Calculated bulk modulus, mean nearest-neighbour distance, Young's modulus and minimum optical phonon frequency of crystals of three elements

This table gives bulk modulus, mean nearest-neighbour distance, Young's modulus and minimum optical phonon frequency for 13 crystals of three elements. None of these values are measured. They come from PET-MAD-S 1.6 calculations carried out in UPET.

```
crystal	structure	bulk modulus (GPa)	mean nearest-neighbour distance (Å)	Young's modulus (GPa)	min. optical phonon at Γ (cm⁻¹)
ZnCdSi	P-6m2	61	2.5910	21.5	13.57
Zn8Se3S5	P3m1	69	2.3593	83.4	28.90
Mg4TeS3	P3m1	51	2.4873	49.7	46.37
CuPd2Sn	P2_1/m	123	2.6406	66.1	50.79
RuWN2	P6_3/mmc	308	2.1433	233.9	60.86
Ti2SiGe	P2_1/m	130	2.5210	198.4	85.93
ZrHf3Si4	Pm	137	2.5638	221.4	108.77
Hf4TiC5	C2/m	221	2.2677	417.9	120.87
ZrSi4C5	Imm2	193	1.9081	296.7	146.92
Re2N3F3	C2	88	1.8440	129.8	151.09
B6AsP5	Cm	165	1.9671	345.8	160.19
TiNbAl6	C2/m	110	2.7042	216.2	169.51
B3PN2	Imm2	255	1.6536	532.7	401.54
```

The Young's modulus ranges from 21.5 GPa for ZnCdSi to 532.7 GPa for B3PN2. Crystals with a higher bulk modulus mostly have a higher Young's modulus as well, though this is a tendency and not a strict rule. Compare CuPd2Sn with Re2N3F3. Although CuPd2Sn has the higher bulk modulus (123 GPa versus 88 GPa), its Young's modulus of 66.1 GPa is lower than the 129.8 GPa of Re2N3F3.